Results for the mean nearest-neighbour distance, ionisation energy and surface energy of films that contain hafnium

For 11 films that contain hafnium, the mean nearest-neighbour distance, ionisation energy and surface energy were computed at the PBEsol level with VASP. The values are given in the table.

```json
[
  {"crystal": "HfSnO4(110)", "crystal structure": "I4_1md", "film": "9.6 Å", "mean nearest-neighbour distance (Å)": 2.01, "ionisation energy (eV)": 7.9, "surface energy (J/m²)": 1.371},
  {"crystal": "ZrHfO4(010)", "crystal structure": "P2_1/c", "film": "7.3 Å", "mean nearest-neighbour distance (Å)": 2.00, "ionisation energy (eV)": 7.5, "surface energy (J/m²)": 1.349},
  {"crystal": "HfTiO4(100)", "crystal structure": "Pmma", "film": "3.9 Å", "mean nearest-neighbour distance (Å)": 1.90, "ionisation energy (eV)": 7.1, "surface energy (J/m²)": 0.778},
  {"crystal": "HfO2(001)", "crystal structure": "P2_1/c", "film": "10.3 Å", "mean nearest-neighbour distance (Å)": 2.00, "ionisation energy (eV)": 7.1, "surface energy (J/m²)": 1.695},
  {"crystal": "Hf2In2O7(010)", "crystal structure": "C2/m", "film": "9.0 Å", "mean nearest-neighbour distance (Å)": 1.98, "ionisation energy (eV)": 7.1, "surface energy (J/m²)": 0.894},
  {"crystal": "HfGeO4(010)", "crystal structure": "Cmmm", "film": "9.9 Å", "mean nearest-neighbour distance (Å)": 1.94, "ionisation energy (eV)": 7.0, "surface energy (J/m²)": 1.380},
  {"crystal": "HfZnO3(11-20)", "crystal structure": "R3c", "film": "5.3 Å", "mean nearest-neighbour distance (Å)": 1.95, "ionisation energy (eV)": 6.6, "surface energy (J/m²)": 1.398},
  {"crystal": "SrHfO3(100)", "crystal structure": "Pnma", "film": "11.5 Å", "mean nearest-neighbour distance (Å)": 2.10, "ionisation energy (eV)": 5.9, "surface energy (J/m²)": 1.393},
  {"crystal": "SrHfSb2(11-20)", "crystal structure": "R-3m", "film": "8.4 Å", "mean nearest-neighbour distance (Å)": 2.91, "ionisation energy (eV)": 3.8, "surface energy (J/m²)": 0.829},
  {"crystal": "HfSiC2(11-20)", "crystal structure": "P3m1", "film": "8.2 Å", "mean nearest-neighbour distance (Å)": 1.94, "ionisation energy (eV)": 3.7, "surface energy (J/m²)": 1.606},
  {"crystal": "HfTiRuN3(010)", "crystal structure": "Imm2", "film": "8.3 Å", "mean nearest-neighbour distance (Å)": 2.03, "ionisation energy (eV)": 3.7, "surface energy (J/m²)": 1.409}
]
```

The largest mean nearest-neighbour distance in the table was found for SrHfSb2(11-20), at 2.91 Å, and the smallest for HfTiO4(100), at 1.90 Å. We found no systematic connection between the ionisation energy and the mean nearest-neighbour distance here.